The net spin moment per atom and degree of spin polarisation near the Fermi level given below for 10 crystals of space group P-3m1 were obtained from WC calculations performed with FLEUR. Prior to these calculations, the geometries were optimised with PBEsol. The mean atomic mass requires no calculation, being determined by the composition of each crystal.

\begin{tabular}{lrrr}
\hline
crystal & net moment per atom (μB) & mean atomic mass (u) & degree of spin polarisation (\%) \\
\hline
NiRh2 & 0.2 & 88.2 & 12 \\
Ti2CrN3 & 0.3 & 31.6 & 13 \\
Fe2Si & 0.7 & 46.6 & 58 \\
CaMn2P2 & 0.7 & 42.4 & 14 \\
SrMn2P2 & 0.7 & 51.9 & 15 \\
BaMn2P2 & 0.7 & 61.8 & 7 \\
Pr2O3 & 0.8 & 66.0 & 100 \\
Pr2SO2 & 0.8 & 69.2 & 100 \\
EuAl2Si2 & 1.4 & 52.4 & 85 \\
Fe3Co2Ni & 2.0 & 57.3 & 76 \\
\hline
\end{tabular}

The degree of spin polarisation near the Fermi level and the net spin moment per atom are positively correlated in this set, in that a higher degree of spin polarisation near the Fermi level usually goes together with a larger net spin moment per atom. Pr2O3 and Fe3Co2Ni provide a counterexample. The degree of spin polarisation near the Fermi level of Pr2O3 is higher (100 % against 76 %), but the net spin moment per atom of Pr2O3 is smaller (0.8 μB against 2.0 μB). A mean degree of spin polarisation near the Fermi level of 12 % is found for the 3 crystals that contain phosphorus, and a mean of 63 % for all others.